The following table contains the longitudinal speed of sound, mean nearest-neighbour distance and shear modulus of 15 crystals of three elements. None of the values are measured. They were obtained from calculations with r2SCAN in the unnamed code.

```json
[
  {"crystal": "MgGe2O5 (Cmcm)", "longitudinal speed of sound (km/s)": 7.78, "mean nearest-neighbour distance (Å)": 1.857, "shear modulus (GPa)": 81.78},
  {"crystal": "TaNbN2 (Pc)", "longitudinal speed of sound (km/s)": 7.71, "mean nearest-neighbour distance (Å)": 2.211, "shear modulus (GPa)": 257.38},
  {"crystal": "Si6GeSn (Cm)", "longitudinal speed of sound (km/s)": 6.94, "mean nearest-neighbour distance (Å)": 2.388, "shear modulus (GPa)": 59.22},
  {"crystal": "V2FeW (Heusler)", "longitudinal speed of sound (km/s)": 6.15, "mean nearest-neighbour distance (Å)": 2.565, "shear modulus (GPa)": 121.57},
  {"crystal": "FeTeSe (Pmn2_1)", "longitudinal speed of sound (km/s)": 5.39, "mean nearest-neighbour distance (Å)": 2.428, "shear modulus (GPa)": 86.78},
  {"crystal": "Zr2TlC (P6_3/mmc)", "longitudinal speed of sound (km/s)": 5.12, "mean nearest-neighbour distance (Å)": 2.526, "shear modulus (GPa)": 81.79},
  {"crystal": "TaWGe (I4mm)", "longitudinal speed of sound (km/s)": 4.70, "mean nearest-neighbour distance (Å)": 2.758, "shear modulus (GPa)": 83.49},
  {"crystal": "AsNO (I2_12_12_1)", "longitudinal speed of sound (km/s)": 4.69, "mean nearest-neighbour distance (Å)": 1.738, "shear modulus (GPa)": 30.40},
  {"crystal": "Ta4GeC3 (P-43m)", "longitudinal speed of sound (km/s)": 4.50, "mean nearest-neighbour distance (Å)": 2.153, "shear modulus (GPa)": 26.22},
  {"crystal": "Zn4TeSe3 (P3m1)", "longitudinal speed of sound (km/s)": 4.25, "mean nearest-neighbour distance (Å)": 2.475, "shear modulus (GPa)": 27.92},
  {"crystal": "Yb4SeS3 (Pm-3m)", "longitudinal speed of sound (km/s)": 4.06, "mean nearest-neighbour distance (Å)": 2.815, "shear modulus (GPa)": 51.94},
  {"crystal": "LuPtBi (half-Heusler)", "longitudinal speed of sound (km/s)": 3.52, "mean nearest-neighbour distance (Å)": 2.867, "shear modulus (GPa)": 45.84},
  {"crystal": "Hg4SeS3 (P3m1)", "longitudinal speed of sound (km/s)": 3.14, "mean nearest-neighbour distance (Å)": 2.580, "shear modulus (GPa)": 14.06},
  {"crystal": "Ac2ZnGe (Heusler)", "longitudinal speed of sound (km/s)": 3.09, "mean nearest-neighbour distance (Å)": 3.376, "shear modulus (GPa)": 22.35},
  {"crystal": "Ac2ZnSn (Heusler)", "longitudinal speed of sound (km/s)": 2.95, "mean nearest-neighbour distance (Å)": 3.479, "shear modulus (GPa)": 18.18}
]
```

- The highest shear modulus in the table belongs to TaNbN2 (257.38 GPa), while Hg4SeS3 has the lowest (14.06 GPa).
- In general, the longitudinal speed of sound is higher where the shear modulus is higher, with some exceptions.
- The comparison of V2FeW with MgGe2O5 runs against this pattern. Although V2FeW has a higher shear modulus (121.57 GPa versus 81.78 GPa), its longitudinal speed of sound of 6.15 km/s is lower than that of MgGe2O5 (7.78 km/s).
- Of the crystals listed, 3 contain tantalum. Their mean shear modulus is 122.36 GPa, while the mean for all others is 53.49 GPa.
- The crystals MgGe2O5 and Zr2TlC have nearly the same shear modulus (81.78 GPa and 81.79 GPa), but clearly different values of longitudinal speed of sound (7.78 km/s and 5.12 km/s).